### Calculated density of states near the Fermi level and defect formation energy for nitrogen vacancies

The table below lists the density of states near the Fermi level and defect formation energy of 16 nitrogen vacancies, which I calculated with PBE in Quantum ESPRESSO 7.5.

| crystal | crystal structure | defect | DOS within 0.4 eV of the Fermi level (states/eV per atom) | defect formation energy (eV) |
|---|---|---|---|---|
| Ga2PN | P3m1 | N vacancy, cell of 35 atoms | 0.14 | 1.5 |
| AlGaAsN | P3m1 | N vacancy (next to 1 Al), cell of 35 atoms | 0.18 | 1.7 |
| TaWCN | Pmm2 | N vacancy, cell of 31 atoms | 0.24 | 3.9 |
| Ti4C3N | R-3m | N vacancy, cell of 31 atoms | 0.24 | 2.7 |
| TaNbN2 | Pm | N vacancy (site 3 of 6), cell of 23 atoms | 0.25 | 4.5 |
| ZrHf2CN2 | Imm2 | N vacancy (site 2 of 2), cell of 29 atoms | 0.27 | 3.2 |
| Zr5HfN6 | P-6m2 | N vacancy (site 2 of 3), cell of 35 atoms | 0.30 | 3.1 |
| ZrN | NiAs type | N vacancy, cell of 35 atoms | 0.30 | -0.2 |
| Zr2Hf3N5 | C2/m | N vacancy (next to 3 Hf and 3 Zr), cell of 29 atoms | 0.34 | 3.2 |
| HfTaN2 | P-6m2 | N vacancy, cell of 35 atoms | 0.36 | 2.9 |
| Nb3Mo5N8 | Pmm2 | N vacancy (site 1 of 4), cell of 31 atoms | 0.37 | 1.9 |
| HfTi2N3 | P-3m1 | N vacancy (next to 3 Hf and 3 Ti), cell of 23 atoms | 0.42 | 2.9 |
| ZrTi5N6 | C2/m | N vacancy (next to 6 Ti), cell of 23 atoms | 0.43 | 2.5 |
| Ti5SnN6 | C2/m | N vacancy (next to 2 Sn and 4 Ti), cell of 23 atoms | 0.47 | 1.0 |
| Ta2N | P-31m | N vacancy (site 1 of 2), cell of 26 atoms | 0.48 | 0.3 |
| HfTiN | Cmmm | N vacancy (next to 2 Hf and 4 Ti), cell of 23 atoms | 0.58 | 4.0 |

Set side by side, the densities of states near the Fermi level and defect formation energies of these crystals show no clear pattern. Of all entries, the N vacancy in HfTiN comes out with the highest density of states near the Fermi level (0.58 states/eV per atom). The lowest density of states near the Fermi level is that of the N vacancy in Ga2PN, at 0.14 states/eV per atom. I split the table: the 5 crystals that contain titanium average 0.43 states/eV per atom in density of states near the Fermi level, the remaining ones 0.29 states/eV per atom.

The defects are neutral, and their energies are for atoms exchanged with the pure elements.